For this exercise we calculated the volume per atom and density of 7 crystals that contain ruthenium with PET-OMAD-S, using UPET 0.3.1, and collected the results in the table. The column with the mean atomic mass comes straight from the formula, not from the calculations.

```
crystal	structure	mean atomic mass (u)	volume per atom (Å³)	density (g/cm³)
Ta4Ru2C3N3	P-62m	84	10.5	13.26
NiRu3	P-6m2	90	12.7	11.81
AgRu	CsCl type	104	14.9	11.67
LuTiRu2	Heusler	106	15.8	11.15
CuRu	Cmmm	82	12.8	10.71
Al2CoRu	P4/mmm	53	12.3	7.24
Al3Ni2Ru	P-3m1	50	12.2	6.77
```

No crystal in the table exceeds LuTiRu2 in volume per atom (15.8 Å³), and none falls below Ta4Ru2C3N3 (10.5 Å³). Crystals with a larger volume per atom mostly have a higher mean atomic mass as well, although this is a tendency rather than a strict rule. A counterexample is found in Al2CoRu and Ta4Ru2C3N3: 12.3 Å³ against 10.5 Å³ in volume per atom, so Al2CoRu has the larger volume per atom, but 53 u against 84 u in mean atomic mass, so its mean atomic mass is lower.